# Calculated estimated Vickers hardness, elastic constant C13 and maximum zone-centre phonon frequency without LO shift of crystals of space group R3m

The estimated Vickers hardness, elastic constant C13 and maximum zone-centre phonon frequency without LO shift reported here for 18 crystals of space group R3m are calculated values. They were obtained with MACE, using MACE-MPA-0. The column for the mean atomic mass contains no calculated results, since this quantity is determined by the formula.

```
crystal,estimated Vickers hardness (GPa),C13 (GPa),"max. phonon at Γ, no LO shift (cm⁻¹)",mean atomic mass (u)
B5Sb2AsP2,8.8,95.3,559.25,43.4
Ga7As3P4,6.0,41.8,357.07,59.8
In7As6P,3.2,33.8,301.23,91.7
Al3Ga2AsP4,6.3,49.9,439.39,41.9
Si9C5,10.3,108.7,728.95,22.3
Ga3In2N5,9.6,62.5,676.79,50.9
GaIn4As2P3,3.9,36.2,328.78,77.2
Ga2In3AsP4,4.6,38.6,339.02,68.3
Al3InSbAs3,3.7,38.1,339.92,67.8
Al4SbAsP2,5.2,49.4,439.94,45.8
GaInAs2,3.5,30.6,238.14,83.6
Si5Ge4C,5.7,45.2,636.60,44.3
Ga5SbAs4,4.3,29.6,244.55,77.0
GaIn3Sb4,2.8,24.4,189.84,112.7
Al4InSb5,3.4,28.8,288.90,83.2
Al4AsP3,6.3,55.1,445.71,34.5
GaBAsP,7.2,42.7,455.91,46.6
Ga5P4N,5.9,47.9,528.38,48.7
```

Where the elastic constant C13 is higher, the estimated Vickers hardness is mostly higher too. One deviation from the trend is found when Al4SbAsP2 is compared with Ga7As3P4: with a higher elastic constant C13 (49.4 GPa against 41.8 GPa), Al4SbAsP2 nevertheless has an estimated Vickers hardness that is lower (5.2 GPa against 6.0 GPa). The mean estimated Vickers hardness amounts to 4.3 GPa for the 8 crystals that contain indium and to 6.6 GPa for all other crystals in the table.